Below you'll find work function, surface energy and density of states near the Fermi level for 7 films with (100) faces. These are calculated values. I used VASP 6.6.1 with r2SCAN.

```
crystal          crystal structure   film  work function (eV)  surface energy (J/m²)  DOS within 0.2 eV of the Fermi level (states/eV per atom)
WMo(100)                      C2/m  8.9 Å               4.733                   3.25                                                       0.72
ZrCoBC(100)                 P4/nmm  8.4 Å               4.310                   3.01                                                       0.46
Y2Ni2Ge(100)                  Immm  8.2 Å               3.460                   1.42                                                       0.68
LaRhGe3(100)                  I4mm  6.6 Å               3.974                   1.03                                                       0.33
WMoC(100)                   Pca2_1  6.0 Å               4.244                   3.17                                                       0.62
Zr5HfAgAu2(100)               Fmm2  4.6 Å               3.752                   1.77                                                       1.36
WMoN(100)                    I-4m2  8.5 Å               3.946                   2.01                                                       0.44
```

The surface energy ranges from 1.03 J/m² for LaRhGe3(100) to 3.25 J/m² for WMo(100). There is a rough trend. A higher surface energy mostly comes with a larger work function.

Zr5HfAgAu2(100) and LaRhGe3(100) go against this. Zr5HfAgAu2(100) has the higher surface energy of the two (1.77 J/m² against 1.03 J/m²), but its work function is smaller: 3.752 eV against 3.974 eV. Of these crystals, 3 contain molybdenum. Their mean surface energy is 2.81 J/m², against 1.81 J/m² for the rest.